**Films with (100) faces and their calculated band gap, ionisation energy and electron affinity**

The table below lists the band gap, ionisation energy and electron affinity of 18 films with (100) faces. All values were calculated with HSE06@PBE in GPAW 26.7.0. The crystal structures used here had been relaxed beforehand with PBEsol.

```
crystal          crystal structure                     film  band gap (eV)  ionisation energy (eV)  electron affinity (eV)
SiO2(100)                     P2_1                    4.4 Å          7.364                     9.7                     2.4
Al2O3(100)                       –  12 Å, Al at the surface          6.211                     8.3                     2.1
HfSiO4(100)                 P4/nbm                    7.5 Å          5.962                     8.8                     2.9
ZrO2(100)                 P4_2/nmc                    9.0 Å          4.900                     6.3                     1.4
BaTa2O6(100)                  Pbam                    6.1 Å          4.769                     6.9                     2.1
HfGeO4(100)                  I-4m2                    7.7 Å          4.462                     8.0                     3.5
GeO2(100)                   rutile                    4.4 Å          4.335                    10.0                     5.6
K2PtH4(100)                 I4/mmm                    5.7 Å          4.235                     5.7                     1.5
CaHgF4(100)                   Cmmm                   10.9 Å          3.861                     9.4                     5.5
HfO2(100)                   Pca2_1                   10.5 Å          3.576                     5.1                     1.5
Ag3PS4(100)                 Pmn2_1                    3.8 Å          2.947                     6.0                     3.1
MgGeN2(100)                 Pna2_1                   11.0 Å          2.646                     5.7                     3.1
Mg2HgTe2Se(100)               Imm2                    4.5 Å          2.610                     6.0                     3.4
AlIn2P3(100)                  Imm2                    8.1 Å          2.104                     5.8                     3.7
Ga3AsP2(100)                Cmc2_1                   11.6 Å          2.019                     5.7                     3.6
GaInN2(100)                 Pmn2_1                    5.0 Å          1.636                     6.1                     4.5
Si3Ge(100)                  Pmn2_1         11.6 Å, H-capped          1.567                     4.9                     3.3
Ga3As2P(100)                Pmn2_1                    5.9 Å          0.860                     5.5                     4.7
```

In most cases, a larger band gap goes together with a higher ionisation energy. A comparison of HfO2(100) with GaInN2(100) runs against this tendency: HfO2(100) has a larger band gap (3.576 eV against 1.636 eV), and yet its ionisation energy, 5.1 eV, is lower than the 6.1 eV of GaInN2(100).